# Maximum shift of a host atom and outward shift of the neighbours for a set of point defects in crystals that contain selenium

For 12 point defects in crystals that contain selenium, the maximum shift of a host atom and outward shift of the neighbours were calculated with PET-OMAD-S in UPET 0.3.1 and collected in the table below.

```
crystal     crystal structure                                                      defect  max. shift of a host atom (Å)  mean outward shift of neighbours (Å)
Sn3Pb3SeS5                 Cm            S-on-Pb antisite (next to 6 S), cell of 36 atoms                           0.60                                 0.174
MgPb2Se2S               P-3m1                         Pb-on-Mg antisite, cell of 24 atoms                           0.17                                 0.169
SnPbSeS                   R3m                          Pb-on-S antisite, cell of 28 atoms                           0.14                                 0.116
Mg2Zn2SeS3               P3m1  Mg-on-Zn antisite (next to 1 S and 3 Se), cell of 32 atoms                           0.11                                 0.079
Pb2SeS                   R-3m                         Pb-on-Se antisite, cell of 28 atoms                           0.06                                 0.036
OsSe2                    Pa-3                                Os vacancy, cell of 23 atoms                           0.04                                 0.028
Pb3TeSe2                 Immm           Se-on-Pb antisite (site 1 of 2), cell of 30 atoms                           0.32                                 0.024
Pt2TeSe3                    –    Te-on-Se antisite (site 1 of 3), sheet, cell of 24 atoms                           0.07                                 0.021
ZrHf2SeS5                   –     Se-on-S antisite (site 2 of 3), sheet, cell of 36 atoms                           0.02                                 0.018
Pb2TeSe                  P4mm                                Se vacancy, cell of 31 atoms                           0.45                                −0.002
ZrHfTiSe6                   –                  Se-on-Hf antisite, sheet, cell of 36 atoms                           0.06                                −0.039
GeSe                        –                         Se vacancy, sheet, cell of 35 atoms                           0.54                                −0.368
```

No clear connection between the maximum shift of a host atom and the outward shift of the neighbours appeared in these data. At the two ends of the range of maximum shift of a host atom stood the S-on-Pb antisite in Sn3Pb3SeS5 with 0.60 Å and the Se-on-S antisite in ZrHf2SeS5 with 0.02 Å.